### A table of crystals that contain cobalt with net spin moment per atom and band gap on the k-point mesh

The net spin moment per atom and band gap on the k-point mesh below are computed values. We got them with PBE+U in VASP, for 18 crystals that contain cobalt. Gaps under 0.1 eV are given as zero. The mean atomic mass is here for reference. It's fixed by the formula, not computed.

```
crystal      structure  mean atomic mass (u)  net moment per atom (μB)  gap on the k-point mesh (eV)
GdCo2Pb9        P6/mmm                 178.3                     0.793                          0.00
Eu8Ga3Co        P6_3mc                 123.6                     4.888                          0.00
EuIn2Co9        P4/mbm                  76.0                     0.476                          0.00
Eu5Co2C6          R-3m                  73.1                     2.815                          0.00
Eu2Ga2Co15        R-3m                  69.9                     0.430                          0.00
Cs3CoCuO4         Cmcm                  65.0                     0.333                          0.39
CoAgBiO4           R-3                  62.8                     0.000                          0.00
CaCo3Ir4O12       Im-3                  58.9                     0.254                          0.00
Ba3NbCoO7         Aea2                  56.3                     0.000                          0.51
Ba2CoSeO6       I4/mmm                  50.9                     0.000                          0.17
LuCoGe2O7         Cmme                  44.7                     0.000                          0.76
La3Co5GeO14         P1                  43.8                     0.174                          1.47
NaCoPtF6        P4_2nm                  43.4                     0.222                          0.50
Co2PdP2O8       P2_1/c                  31.9                     0.615                          0.77
LiFe3Co2O8         R3m                  30.0                     0.786                          0.00
Co3P2O8         P2_1/c                  28.2                     0.231                          2.96
CoSO4             Pnma                  25.8                     0.000                          3.01
Li2CoC2O6         Fdd2                  17.5                     0.000                          3.13
```

Put the band gap on the k-point mesh next to the mean atomic mass. Mostly, when one goes up, the other goes down. Here's an exception. The band gap on the k-point mesh of Ba3NbCoO7, 0.51 eV, is larger than the 0.00 eV of LiFe3Co2O8. Even so, the mean atomic mass of Ba3NbCoO7 is higher: 56.3 u, where LiFe3Co2O8 has 30.0 u. Split the table. The 12 crystals that contain oxygen have a mean band gap on the k-point mesh of 1.10 eV. The others have 0.08 eV.